Density and Debye temperature across crystals of space group C2/m that contain nitrogen

PET-OMAD-S calculations in UPET gave the density and Debye temperature listed here for 7 crystals of space group C2/m that contain nitrogen.

```
crystal,density (g/cm³),elastic Debye temperature (K)
Zr2Hf5N7,12.11,515.63
Hf3Ti2MoN6,10.69,554.57
Sc3BiN4,6.66,583.66
Sc5In2N7,5.67,677.46
Sc4InN5,5.30,725.57
Sc4GaN5,4.91,788.69
Sc4AlN5,4.34,898.45
```

Ranking the crystals by Debye temperature gives their ranking by density turned around, without exception. Of all entries, Sc4AlN5 has the highest Debye temperature (898.45 K) and Zr2Hf5N7 the lowest Debye temperature (515.63 K).